**Computed values of minimum direct gaps for crystals of two elements**

For 8 crystals of two elements, the minimum direct gaps were calculated with HSE06@PBE, using GPAW 26.7.0, and are given below. The calculations used structures previously relaxed with PBE. No calculation was needed for the mean atomic mass, which followed from the formula.

```
crystal,structure,minimum direct gap (eV),mean atomic mass (u)
Ge3N4,Fd-3m,3.1,39
CO2,P6_222,8.6,15
CdAs2,Pna2_1,1.3,87
PtF4,Fdd2,3.2,54
GeC,zinc blende,4.3,42
SnO2,I4/m,3.4,50
Na2Te,antifluorite,2.7,58
GeO2,I4_1/amd,4.3,35
```

The largest minimum direct gap in the table, 8.6 eV, was found for CO2. The smallest, 1.3 eV, was found for CdAs2. Crystals with a larger minimum direct gap mostly had a lower mean atomic mass. One counterexample was SnO2, whose minimum direct gap of 3.4 eV was larger than that of Ge3N4, at 3.1 eV. Its mean atomic mass, 50 u, was nevertheless higher than the 39 u found for Ge3N4.